# The band gap and density of crystals that contain scandium

Calculations with VASP at the MS2 level furnish the band gap and density of the 18 crystals that contain scandium collected in the following table.

| crystal | structure | band gap (eV) | density (g/cm³) |
|---|---|---|---|
| Sc2AlGaO6 | R3 | 4.762 | 4.5 |
| Sc2O3 | R-3c | 4.627 | 3.9 |
| ScGaO3 | R3c | 4.104 | 5.1 |
| ScAl3N4 | P3m1 | 3.171 | 3.3 |
| ScGaN2 | Pmmn | 1.835 | 5.7 |
| ScAs | zinc blende | 1.800 | 3.5 |
| YScInN3 | Imm2 | 1.444 | 6.2 |
| ScAlN2 | Pmmn | 1.158 | 4.2 |
| Sc8AlInN10 | P-1 | 0.808 | 4.7 |
| Sc3InN4 | Pm-3m | 0.658 | 5.4 |
| ScN | rock salt | 0.252 | 4.3 |
| Sc3SnB | Pm-3m | 0.000 | 4.4 |
| Sc3AlC | Pm-3m | 0.000 | 3.1 |
| Sc3SnC | Pm-3m | 0.000 | 4.7 |
| ScAs | rock salt | 0.000 | 4.9 |
| ScHf | Cmmm | 0.000 | 8.2 |
| ScAl | CsCl type | 0.000 | 3.2 |
| Y3ScO | Pm-3m | 0.000 | 4.7 |

As far as these crystals are concerned, the density and the band gap seem to vary independently. Those crystals that contain gallium, 3 in number, average 3.567 eV in band gap, whereas the rest average 0.928 eV.